For 15 films that contain boron, the work function and density of states near the Fermi level were calculated with PBE in GPAW, and the results are collected in the following table. All calculations were performed on structures that had been relaxed with PBEsol beforehand.

| crystal | crystal structure | film | work function (eV) | DOS within 0.2 eV of the Fermi level (states/eV per atom) |
|---|---|---|---|---|
| CoReB(100) | – | 8 Å, Co at the surface | 5.295 | 0.845 |
| Co2AuRe3B3(100) | – | 8 Å, Au at the surface | 5.269 | 0.653 |
| NiB(001) | Cmcm | 10.4 Å | 5.213 | 0.282 |
| Co2PdRe3B3(100) | – | 8 Å, Pd at the surface | 5.185 | 0.663 |
| Sc5Al2B14(11-20) | – | 11 Å, Al at the surface | 5.147 | 0.263 |
| OsB2(100) | Pmmn | 7.2 Å | 5.103 | 0.316 |
| FeB(001) | Pnma | 5.9 Å | 4.725 | 0.590 |
| TiB2(11-20) | P6/mmm | 10.6 Å | 4.697 | 0.452 |
| Ta3B4(010) | Immm | 8.2 Å | 4.597 | 0.476 |
| CoB(100) | Pnma | 7.6 Å | 4.355 | 0.683 |
| YNi2B2C(100) | I4/mmm | 3.5 Å | 4.303 | 0.512 |
| Sc5Hf2B14(11-20) | – | 11 Å, Hf at the surface | 4.074 | 0.420 |
| Sc3Zr2B10(11-20) | – | 8 Å, Zr at the surface | 3.820 | 0.464 |
| ScB2(11-20) | – | 11 Å, Sc at the surface | 3.689 | 0.377 |
| TiB(001) | Pnma | 9.1 Å | 3.679 | 0.716 |

No clear relation between the density of states near the Fermi level and the work function can be discerned in this table. A mean work function of 5.250 eV is obtained for the 3 crystals that contain rhenium, as compared with 4.450 eV for the others.